### Crystals of space group I4/mmm: Debye temperature, bulk modulus, longitudinal speed of sound and elastic constant C11

Below are the Debye temperature, bulk modulus, longitudinal speed of sound and elastic constant C11 of 6 crystals of space group I4/mmm. The calculations used LDA as implemented in Quantum ESPRESSO 7.5.

```
crystal  elastic Debye temperature (K)  bulk modulus (GPa)  longitudinal speed of sound (km/s)  C11 (GPa)
HfTi2C3                          728.5               269.9                                 8.0      521.1
HfH2                             294.0               163.8                                 4.2      271.1
YAu2                             227.6               127.9                                 3.7      155.0
BaO2                             360.2                91.0                                 5.0      151.9
ZrH2                             401.8               147.1                                 5.8      252.6
Ti2VC3                           979.6               301.6                                10.4      565.8
```

Every crystal holds the same rank in bulk modulus as in elastic constant C11. Of all entries, Ti2VC3 has the highest bulk modulus (301.6 GPa) and BaO2 the lowest bulk modulus (91.0 GPa).